Runs in VASP with PBEsol gave the volume per atom and density of the 15 crystals of space group R-3m listed in the table. Mean atomic masses were taken from the formulas, not from the calculations.

```
crystal     volume per atom (Å³)  mean atomic mass (u)  density (g/cm³)
RbGdS2                     27.02                    77            4.715
Al3Pt                      15.58                    69            7.353
Li4NbCo3O8                  8.92                    27            4.949
ZnCN2                      10.51                    26            4.163
ZrSn3Te8                   30.97                   122            6.559
La2Ag17                    19.06                   111            9.683
MgZrAs2                    20.33                    66            5.419
ScGaP2                     17.54                    44            4.181
Y2BiSb                     29.45                   127            7.168
BaZrN2                     15.48                    64            6.880
LiMg2Au                    18.12                    63            5.787
ScNbO2                     10.68                    42            6.605
GeSnTe2                    28.34                   112            6.540
SrPb3Se2S2                 27.47                   116            7.036
Zn4AgPd3                   14.41                    86            9.917
```

ZrSn3Te8 came out with the largest volume per atom (30.97 Å³), while Li4NbCo3O8 had the smallest volume per atom (8.92 Å³). A larger volume per atom tended to go with a higher mean atomic mass in this table. One case ran the other way: LiMg2Au, with the larger volume per atom (18.12 Å³ against 14.41 Å³ for Zn4AgPd3), had a mean atomic mass of 63 u, lower than the 86 u of Zn4AgPd3.